This data set lists the maximum zone-centre phonon frequency without LO shift and volume per atom of 18 crystals that contain phosphorus, all calculated with PBE in the unnamed code.

```
crystal      structure  max. phonon at Γ, no LO shift (cm⁻¹)  volume per atom (Å³)
ScPO4         I4_1/amd                                1033.5                 10.80
BP                R-3m                                 830.5                 11.81
BiPO5               Cc                                1167.5                 14.76
TaNb3P4             Pm                                 423.8                 17.23
MgAuP            P-62m                                 302.7                 17.72
Ga5AsP4            R3m                                 368.0                 21.41
Li3PSe2S2         Fmm2                                 520.3                 21.82
Al5As3P2           R3m                                 436.7                 22.41
Al4As3P           Amm2                                 390.0                 22.81
La2PN             R-3m                                 346.3                 22.84
Ge3Sn3P8            R3                                 339.9                 23.04
Hf2Pb2P3Cl3      P-6m2                                 309.3                 23.07
Ge3P4           P6_3/m                                 386.7                 24.19
Al4SbAs2P         Pmm2                                 403.3                 24.28
Ga6Sb3As2P        P31m                                 323.4                 26.29
GaIn4As2P3       I-4m2                                 314.8                 26.50
GaInSbP         P222_1                                 283.5                 28.10
Sn3P4           P6_3/m                                 356.8                 30.25
```

The maximum zone-centre phonon frequency without LO shift and the volume per atom tend to run in opposite directions here: a higher maximum zone-centre phonon frequency without LO shift usually comes with a smaller volume per atom. Not every pair follows the trend. Al4SbAs2P, whose maximum zone-centre phonon frequency without LO shift is higher than that of MgAuP (403.3 cm⁻¹ versus 302.7 cm⁻¹), has a volume per atom of 24.28 Å³, which is larger than the 17.72 Å³ found for MgAuP.

If the table is split into the 3 crystals that contain antimony and the rest, the mean volume per atom is 26.22 Å³ for the first group and 20.71 Å³ for the second. The volume per atom ranges from 10.80 Å³ for ScPO4 to 30.25 Å³ for Sn3P4.